Table of surface energy, electron affinity, minimum direct gap and ionisation energy for films that contain strontium

The table lists the surface energy, electron affinity, minimum direct gap and ionisation energy of 12 films that contain strontium, calculated with PBE in GPAW 26.7.0.

<table>
<tr><th>crystal</th><th>crystal structure</th><th>film</th><th>surface energy (J/m²)</th><th>electron affinity (eV)</th><th>minimum direct gap (eV)</th><th>ionisation energy (eV)</th></tr>
<tr><td>SrCdGeTe4(100)</td><td>P-42m</td><td>12.6 Å</td><td>0.130</td><td>4.802</td><td>0.61</td><td>5.4</td></tr>
<tr><td>BaSrH4(101)</td><td>P4/mmm</td><td>10.6 Å</td><td>0.254</td><td>2.616</td><td>1.68</td><td>4.1</td></tr>
<tr><td>SrC2(110)</td><td>I4/mmm</td><td>5.8 Å</td><td>0.329</td><td>2.637</td><td>2.64</td><td>4.6</td></tr>
<tr><td>SrMgF4(010)</td><td>Cmc2_1</td><td>22.1 Å</td><td>0.358</td><td>1.595</td><td>6.34</td><td>7.9</td></tr>
<tr><td>Sr2H3I(11-20)</td><td>P-3m1</td><td>10.6 Å</td><td>0.383</td><td>1.271</td><td>2.38</td><td>3.6</td></tr>
<tr><td>SrClF(100)</td><td>P4/nmm</td><td>8.3 Å</td><td>0.401</td><td>1.517</td><td>5.14</td><td>6.6</td></tr>
<tr><td>SrAgSeF(100)</td><td>P4/nmm</td><td>4.2 Å</td><td>0.465</td><td>3.378</td><td>1.05</td><td>4.4</td></tr>
<tr><td>SrCaH4(100)</td><td>Pmn2_1</td><td>3.7 Å</td><td>0.472</td><td>1.715</td><td>3.40</td><td>5.1</td></tr>
<tr><td>Sr4Bi2O(100)</td><td>I4/mmm</td><td>5.1 Å</td><td>0.544</td><td>2.466</td><td>0.56</td><td>3.0</td></tr>
<tr><td>SrZnPF(100)</td><td>P4/nmm</td><td>4.0 Å</td><td>0.607</td><td>3.167</td><td>1.27</td><td>4.4</td></tr>
<tr><td>SrGa2H2(11-20)</td><td>P-3m1</td><td>4.4 Å</td><td>0.759</td><td>3.164</td><td>0.43</td><td>3.5</td></tr>
<tr><td>Sr2RuMoO6(100)</td><td>I4/m</td><td>11.2 Å</td><td>1.135</td><td>3.832</td><td>0.22</td><td>4.0</td></tr>
</table>

As a tendency, a larger minimum direct gap goes with a higher ionisation energy. A few crystals may depart from it. An exception can be seen in Sr2H3I(11-20) and SrCdGeTe4(100). With a minimum direct gap of 2.38 eV against 0.61 eV, Sr2H3I(11-20) has the larger minimum direct gap, and still its ionisation energy is lower: 3.6 eV against 5.4 eV for SrCdGeTe4(100). Averaged over the 4 crystals that contain fluorine, the ionisation energy comes to 5.8 eV, compared with 4.2 eV for the rest. Of the crystals in the table, SrMgF4(010) has the highest ionisation energy (7.9 eV) and Sr4Bi2O(100) has the lowest ionisation energy (3.0 eV).